### Calculated volume per atom and density of crystals with the zinc-blende structure that contain nitrogen

VASP was used with PBE to calculate the volume per atom and density of the 6 crystals with the zinc-blende structure that contain nitrogen tabulated below. The column giving mean atomic mass is obtained from each formula and is not an outcome of the calculations.

```
crystal,volume per atom (Å³),density (g/cm³),mean atomic mass (u)
GeN,13.9,5.2,43
GaN,11.8,5.9,42
GdN,19.0,7.5,86
RhN,12.2,8.0,58
BiN,21.4,8.7,111
TaN,13.5,12.0,97
```

Across the set, density ranges from 5.2 g/cm³ for GeN to 12.0 g/cm³ for TaN. Crystals with a higher density generally also have a higher mean atomic mass, although the pattern is not without exceptions. GaN and GeN go against this tendency. The density of GaN is higher (5.9 g/cm³ compared with 5.2 g/cm³), but its mean atomic mass, at 42 u, is lower than the 43 u of GeN. A larger volume per atom explains why GeN is less dense than GaN despite its heavier atoms. The values are 13.9 Å³ for GeN and 11.8 Å³ for GaN.